**Survey of sheets that contain selenium: ionisation energy, band gap and electron affinity**

Each of the 8 sheets that contain selenium in the table has its ionisation energy, band gap and electron affinity from a calculation with PBEsol+D3(BJ), run in VASP 6.6.1. The crystal structures had been relaxed with PBE+D3(BJ) before these calculations.

| crystal | form | ionisation energy (eV) | band gap (eV) | electron affinity (eV) |
|---|---|---|---|---|
| Bi3SbTe3Se3 | single layer | 5.3 | 0.468 | 4.82 |
| Sb2TeSeS | 3 layers | 5.3 | 0.470 | 4.83 |
| As4Se3S3 | single layer | 5.3 | 0.814 | 4.48 |
| SnSeS | single layer | 6.1 | 0.875 | 5.26 |
| In2SeS | 2 layers | 5.8 | 1.188 | 4.63 |
| GaSe | 2 layers | 5.5 | 1.393 | 4.08 |
| GeAsSe | 3 layers | 5.6 | 1.512 | 4.04 |
| InSe | single layer | 6.0 | 1.615 | 4.42 |

In general, the band gap is larger where the ionisation energy is higher, though not in every case. The tendency does not hold for SnSeS and GeAsSe. The ionisation energy of SnSeS is higher (6.1 eV against 5.6 eV), but its band gap is smaller (0.875 eV against 1.512 eV).